## Mean nearest-neighbour distance and density for a set of crystals of space group Cmmm that contain ruthenium

For this exercise I calculated the mean nearest-neighbour distance and density of 12 crystals of space group Cmmm that contain ruthenium with PBEsol, running VASP, and collected the results in the table below. The formula alone fixes the mean atomic mass, so this column does not depend on the calculations. These results do not show that every crystal here can be made, and a few exist only on paper.

```
crystal        mean nearest-neighbour distance (Å)  mean atomic mass (u)  density (g/cm³)
Al4CuRu                                       2.58                 45.42             5.42
Co2IrRuSi8                                    2.32                 52.99             6.43
NbIr2RuO8                                     1.97                 58.87             9.00
SrCaRu4P4                                     2.49                 65.59             6.59
Al8CoRh2IrRu4                                 2.55                 67.32             8.61
ZrRu2Pb3O9                                    2.12                 70.60             9.14
Lu2Co3Ru3B4                                   2.23                 72.77            10.43
Al6NiPt2Ru3                                   2.55                 76.16             9.53
CoRu                                          2.51                 80.00            10.76
NbRu                                          2.64                 96.99            10.45
AgRu                                          2.66                104.47            11.48
TaNb2Ru9                                      2.72                106.37            12.36
```

The highest density in the table belongs to TaNb2Ru9 (12.36 g/cm³), the lowest to Al4CuRu (5.42 g/cm³). On the whole, mean atomic mass rises with density in this table, though not in every case.

Among the exceptions I count NbIr2RuO8 and SrCaRu4P4. Here the crystal with the higher density, NbIr2RuO8 (9.00 g/cm³ against 6.59 g/cm³), has the lower mean atomic mass (58.87 u against 65.59 u). I find SrCaRu4P4 less dense than NbIr2RuO8, although its atoms are heavier. The explanation is the volume per atom, 16.52 Å³ for SrCaRu4P4 and 10.86 Å³ for NbIr2RuO8. With density being mass over volume per atom, nothing else is needed.